# Results for crystals of space group Fmm2: band gap and formation energy

This table collects our rev-vdW-DF2 results for the band gap and formation energy of 11 crystals of space group Fmm2. We run all calculations in VASP.

| crystal | band gap (eV) | formation energy (eV/atom) |
|---|---|---|
| AlB2Sb3 | 0.00 | 0.81 |
| AlB2As3 | 0.00 | 0.44 |
| Te2S | 0.00 | 0.13 |
| AlB2P3 | 0.00 | 0.12 |
| B3Sb2N5 | 0.00 | -0.03 |
| NbAg3P2Cl2 | 0.00 | -0.19 |
| Cd3Sn5Se8 | 0.00 | -0.27 |
| NbIn3P2Cl2 | 0.00 | -0.40 |
| NbTl3P2Cl2 | 0.92 | -0.44 |
| Sc2B3N5 | 0.54 | -1.13 |
| CuSn3O4 | 0.36 | -1.20 |

Crystals with a larger band gap mostly have a lower formation energy. NbTl3P2Cl2 and CuSn3O4 go against this tendency. The band gap of NbTl3P2Cl2 is larger (0.92 eV against 0.36 eV), yet its formation energy is higher (-0.44 eV/atom against -1.20 eV/atom). The formation energy ranges from -1.20 eV/atom for CuSn3O4 to 0.81 eV/atom for AlB2Sb3. Going down the group in the series AlB2P3 0.12 eV/atom, AlB2As3 0.44 eV/atom, AlB2Sb3 0.81 eV/atom, the formation energy increases at every step.